**Crystals of space group P-62m, with calculated formation energy and density**

This table gives the formation energy and density of 10 crystals of space group P-62m. The values come from PBE calculations run in VASP. The column with the mean atomic mass comes from the formula alone.

```
crystal     formation energy (eV/atom)  mean atomic mass (u)  density (g/cm³)
ZrZnP                            -0.62                  62.5            6.384
VIrSi                            -0.62                  90.4           10.680
Ti4P2C                           -1.10                  37.9            4.591
Ba2NaLiP2                        -0.82                  61.1            3.672
TiCoSi                           -0.79                  45.0            5.758
Cs3NbAl2C3                        0.51                  64.6            4.671
ZrNiSn                           -0.53                  89.5            8.196
Ti3P2S3                          -0.90                  37.7            3.701
KS                               -0.94                  35.6            1.876
Ru6Si2B                          -0.26                  74.8            9.889
```

The highest formation energy in the table belongs to Cs3NbAl2C3, at 0.51 eV/atom. The lowest belongs to Ti4P2C, at -1.10 eV/atom. As a rule, a higher mean atomic mass comes with a higher formation energy. The trend is clear but not strict. VIrSi and Cs3NbAl2C3 go against this tendency. VIrSi has the higher mean atomic mass of the two (90.4 u against 64.6 u). Yet its formation energy is lower (-0.62 eV/atom against 0.51 eV/atom). Split the table by whether the crystals contain titanium. The 3 that do have a mean formation energy of -0.93 eV/atom. The others average -0.47 eV/atom.